Calculated distance to the site's neighbours and change in volume per atom of point defects in crystals that contain gold

Listed are 8 point defects in crystals that contain gold with their distance to the site's neighbours and change in volume per atom, as calculated with PET-OMat-S in UPET.

| crystal | crystal structure | defect | mean distance to neighbours (Å) | change in volume (%) |
|---|---|---|---|---|
| InAuGe2N4 | I-4 | Mg-doped, cell of 32 atoms | 2.1835 | −0.777 |
| BeAu | P2_13 | 25% In | 2.6710 | 5.994 |
| Li2GaAu | F-43m | Al-doped, cell of 32 atoms | 2.6968 | −0.181 |
| Hf2Au | I4/mmm | 5.56% Nb | 3.0930 | −0.613 |
| AuPS4 | I-4 | Cd-doped, cell of 24 atoms | 2.5767 | 4.048 |
| LaAu2Si2 | I4/mmm | Pt-doped, cell of 25 atoms | 2.5039 | −0.705 |
| Mg2Au3 | P-3m1 | 8.33% Pb | 3.1512 | 1.398 |
| TbCu4Au | F-43m | Hf-doped, cell of 24 atoms | 2.9192 | −1.928 |

Hf-doped TbCu4Au has the smallest change in volume per atom (−1.928 %), and BeAu with 25% In the largest (5.994 %). Here change in volume per atom gives no clear indication of distance to the site's neighbours.